### Calculated band gap, effective electron mass, volume per atom and density of crystals of space group Amm2

The table lists band gap, effective electron mass, volume per atom and density for 13 crystals of space group Amm2, calculated with PBE in Quantum ESPRESSO.

| crystal | band gap (eV) | electron mass (mₑ) | volume per atom (Å³) | density (g/cm³) |
|---|---|---|---|---|
| ZrHf3O8 | 4.46 | 0.99 | 11.34 | 9.207 |
| BaCaZr2O6 | 3.39 | 0.71 | 14.76 | 5.130 |
| Ba2CaZr3O9 | 3.34 | 0.67 | 14.90 | 5.442 |
| ZrHf2GeO8 | 2.48 | 0.73 | 11.29 | 7.953 |
| Ba2CaTi3O9 | 2.30 | 0.82 | 12.93 | 5.156 |
| MgNb2SnO8 | 2.05 | 1.18 | 14.18 | 4.457 |
| CaSn2PbO6 | 1.61 | 0.53 | 13.65 | 7.065 |
| Cs2Sn2Br3Cl3 | 1.10 | 0.20 | 38.23 | 3.689 |
| CaZn3Te4 | 1.09 | 0.12 | 34.71 | 4.465 |
| GeSnO3 | 0.96 | 0.36 | 13.92 | 5.708 |
| Si3SnC4 | 0.88 | 0.30 | 11.86 | 4.393 |
| MgCd3Se4 | 0.86 | 0.09 | 29.10 | 4.833 |
| Al4SbAsP2 | 0.55 | 0.29 | 23.63 | 3.220 |

The effective electron mass ranges from 0.09 mₑ for MgCd3Se4 to 1.18 mₑ for MgNb2SnO8. A larger band gap mostly goes with a larger effective electron mass in this table. The tendency does not hold for BaCaZr2O6 compared with MgNb2SnO8. With band gap values of 3.39 eV and 2.05 eV, their effective electron masses are 0.71 mₑ and 1.18 mₑ, so the effective electron mass of BaCaZr2O6 is smaller. The mean effective electron mass is 0.75 mₑ among the 8 crystals that contain oxygen and 0.20 mₑ among the rest.